**Computed minimum direct gap and density for crystals that contain nitrogen**

We used VASP 6.6.1 with PBE to calculate the minimum direct gap and density of 15 crystals that contain nitrogen. The table shows the values.

\begin{tabular}{lrrr}
\hline
crystal & structure & minimum direct gap (eV) & density (g/cm³) \\
\hline
ScIn5N6 & Cm & 0.4 & 6.145 \\
Li2AlAgN2 & Pmn2\_1 & 0.4 & 4.555 \\
YIn3N4 & R-3m & 0.5 & 7.542 \\
Sc6AlN7 & C2/m & 0.7 & 4.199 \\
YGa2InN4 & Cm & 0.8 & 6.744 \\
V3B3N8 & Pm & 0.8 & 3.585 \\
TaCuN2 & R-3m & 0.8 & 8.967 \\
Sc2AlIn3N6 & Fmmm & 1.0 & 6.347 \\
Zr3Ge3N8 & Imm2 & 1.1 & 5.724 \\
Sc4AlIn2N7 & Imm2 & 1.1 & 5.470 \\
Sc3In2N5 & Immm & 1.1 & 5.941 \\
Hf2Ga2InN5 & R-3m & 1.3 & 9.058 \\
ScInN2 & C2 & 1.7 & 6.329 \\
TiGeN2O & Cc & 2.6 & 3.452 \\
GaAl3N4 & I-42m & 3.3 & 3.929 \\
\hline
\end{tabular}

No clear relation between the density and the minimum direct gap is apparent in these data. The density ranges from 3.452 g/cm³ for TiGeN2O to 9.058 g/cm³ for Hf2Ga2InN5. Averaged over the 8 crystals that contain indium, the density is 6.697 g/cm³. The other crystals average 4.916 g/cm³.